This brief collects calculated values of outward shift of the neighbours and maximum shift of a host atom for 17 point defects in crystals that contain nickel. All calculations were done with PET-OMat-S in UPET.

```
crystal     crystal structure                                                                         defect  mean outward shift of neighbours (Å)  max. shift of a host atom (Å)
Ni2Si3               P6_3/mmc                                                   Ni vacancy, cell of 39 atoms                                -0.053                           0.27
Ni3PtSi4               Pmc2_1                                     Ni vacancy (site 1 of 3), cell of 31 atoms                                -0.154                           0.28
NiSi2                  I4/mmm  Ni-on-Si antisite, −0.75% biaxial strain in the (001) plane, cell of 24 atoms                                 0.101                           0.12
FeNi3              Cu3Au type                                            Fe-on-Ni antisite, cell of 32 atoms                                 0.005                           0.01
Ti2AlNi2Sb                R3m                                                   Al vacancy, cell of 23 atoms                                 0.061                           0.07
Al5Ni                    P2/m                   Ni-on-Al antisite (next to 10 Al and 2 Ni), cell of 36 atoms                                -0.063                           0.57
FeNi                     R-3m                                            Ni-on-Fe antisite, cell of 32 atoms                                -0.006                           0.01
Al4CoNiRu2               R-3m                                            Co-on-Ni antisite, cell of 32 atoms                                -0.031                           0.03
Co2Ni3Si10               R-3m                                                   Co vacancy, cell of 44 atoms                                -0.107                           0.20
VNi2                     Immm                                                    V vacancy, cell of 26 atoms                                -0.035                           0.22
ZnNi2Ge               Heusler                                                   Zn vacancy, cell of 31 atoms                                -0.039                           0.05
NiSb2                    Pnnm                                                   Sb vacancy, cell of 23 atoms                                 0.126                           0.21
CoNi3                    Cmmm                          Ni vacancy (next to 2 Co and 10 Ni), cell of 31 atoms                                -0.030                           0.04
Al3Ni                    Cmmm                                                   Ni vacancy, cell of 47 atoms                                 0.035                           0.12
CoNi3Si8                 Pmmm                             Ni-on-Si antisite (next to 4 Ni), cell of 24 atoms                                 0.170                           0.27
Ni2Si                    Pnma                                            Ni-on-Si antisite, cell of 24 atoms                                 0.042                           0.14
Fe6NiPt                 Fm-3m                                            Fe-on-Pt antisite, cell of 32 atoms                                -0.043                           0.04
```

There is no clear connection between the outward shift of the neighbours and the maximum shift of a host atom of these crystals. Taking only the 3 crystals that contain iron, the maximum shift of a host atom averages 0.02 Å. The remaining crystals average 0.18 Å.